Calculated surface energy and mean nearest-neighbour distance of films with (001) faces

The table below lists surface energy and mean nearest-neighbour distance for 18 films with (001) faces. All values were calculated with SevenNet-0 in SevenNet 0.13.0.

| crystal | crystal structure | film | surface energy (J/m²) | mean nearest-neighbour distance (Å) |
|---|---|---|---|---|
| CoWB(001) | Pnma | 6.6 Å | 3.87 | 2.151 |
| W2MoSi6(001) | Immm | 4.8 Å | 1.94 | 2.497 |
| TaNO(001) | C2/m | 19.2 Å | 1.06 | 1.950 |
| VW2Si6(001) | Fmmm | 20.4 Å | 1.31 | 2.543 |
| Cu(001) | fcc | 9.1 Å | 1.49 | 2.534 |
| MnGaFeAs(001) | P2_1 | 14.0 Å | 0.89 | 2.396 |
| IrO2(001) | rutile | 6.4 Å | 1.51 | 1.900 |
| LaInO3(001) | Pnma | 11.5 Å | 0.96 | 2.208 |
| HfNi(001) | Cmcm | 6.1 Å | 1.82 | 2.564 |
| Ni2Ge(001) | Pnma | 7.3 Å | 1.42 | 2.389 |
| LiNbO3(001) | C2/c | 4.9 Å | 1.26 | 1.891 |
| Co(001) | fcc | 5.2 Å | 2.50 | 2.491 |
| TiGeO4(001) | P2_1/c | 9.8 Å | 0.93 | 1.855 |
| In2Ni3Bi2(001) | C2/m | 5.1 Å | 0.22 | 2.601 |
| RuGe(001) | P2_13 | 4.8 Å | 1.01 | 2.432 |
| ZnSb2O6(001) | P4_2/mnm | 4.7 Å | 1.84 | 1.916 |
| HfNb2O6(001) | P4_2/mnm | 4.5 Å | 1.36 | 1.962 |
| SiO2(001) | rutile | 6.7 Å | 2.68 | 1.718 |

At the two ends of the surface energy range sit CoWB(001), with 3.87 J/m², and In2Ni3Bi2(001), with 0.22 J/m². No clear trend links the surface energy to the mean nearest-neighbour distance within this table. On average, the surface energy is 2.37 J/m² for the 3 crystals that contain tungsten and 1.40 J/m² for the others. For HfNi(001) and ZnSb2O6(001), the surface energy is almost the same (1.82 J/m² and 1.84 J/m²), while the mean nearest-neighbour distance differs markedly (2.564 Å and 1.916 Å).